Listed here are 17 crystals of space group Imm2 together with their formation energies, which were computed with r2SCAN using GPAW. The mean atomic mass listed in the table is not a result of the calculations but follows directly from the chemical formula.

\begin{tabular}{lrr}
\hline
crystal & formation energy (eV/atom) & mean atomic mass (u) \\
\hline
LuTaO4 & -3.3855 & 69.99 \\
Cs2Al2As2O7 & -2.2877 & 44.74 \\
ZrHf3TiN5 & -1.8906 & 74.46 \\
Mg2Cu3O5 & -1.3809 & 31.92 \\
TiVMoN3 & -1.0727 & 39.46 \\
SrCaSn2Se6 & -0.9990 & 83.89 \\
TiMoP2 & -0.9833 & 51.44 \\
Al3As2P & -0.6721 & 43.63 \\
AlIn2As3 & -0.4718 & 80.23 \\
Ga3As2P & -0.4715 & 65.00 \\
In3As2P & -0.3919 & 87.55 \\
GaIn2SbAs2 & -0.3494 & 95.16 \\
In3SbAsP & -0.3101 & 95.35 \\
Al4GaSb5 & -0.2707 & 78.65 \\
AuPd & -0.0791 & 151.69 \\
CuGe2Te2Se & -0.0561 & 90.50 \\
PtGe2Te2Se & -0.0162 & 112.42 \\
\hline
\end{tabular}

At one end of the range stands PtGe2Te2Se, whose formation energy of −0.0162 eV/atom is the highest in the table, and at the other end LuTaO4, with −3.3855 eV/atom. The formation energy and the mean atomic mass tend to rise together: where the formation energy is higher, the mean atomic mass is mostly higher too. Al3As2P and ZrHf3TiN5 go against this: Al3As2P has the higher formation energy of the two (−0.6721 eV/atom against −1.8906 eV/atom), yet its mean atomic mass is lower (43.63 u against 74.46 u). Going down the group in the series Al3As2P −0.6721 eV/atom, Ga3As2P −0.4715 eV/atom, In3As2P −0.3919 eV/atom, the formation energy rises at each step. Averaged over the 3 entries that contain oxygen, the formation energy is −2.3514 eV/atom, compared with −0.5739 eV/atom for the rest. Some of the crystals considered here exist only on paper, and calculations of this kind cannot tell whether all of them can be made.